**Table of density of states near the Fermi level and degree of spin polarisation near the Fermi level for crystals of space group P3m1**

The table lists the density of states near the Fermi level and degree of spin polarisation near the Fermi level of 6 crystals of space group P3m1, calculated with PBE in Quantum ESPRESSO.

```
crystal   DOS within 0.2 eV of the Fermi level (states/eV per atom)  degree of spin polarisation (%)
MnCoPd                                                        1.206                             64.8
HfTiCrN3                                                      0.391                              4.8
InCoCu                                                        0.996                             61.7
CoSnN2                                                        0.425                             17.4
NbCrN2                                                        0.522                              5.7
AlCoCu                                                        0.888                             53.9
```

The table shows a broad positive relation between degree of spin polarisation near the Fermi level and density of states near the Fermi level: a higher degree of spin polarisation near the Fermi level usually accompanies a higher density of states near the Fermi level. An exception is CoSnN2: its degree of spin polarisation near the Fermi level is higher than that of NbCrN2 (17.4 % against 5.7 %), yet its density of states near the Fermi level is lower (0.425 states/eV per atom against 0.522 states/eV per atom). The density of states near the Fermi level ranges from 0.391 states/eV per atom for HfTiCrN3 to 1.206 states/eV per atom for MnCoPd.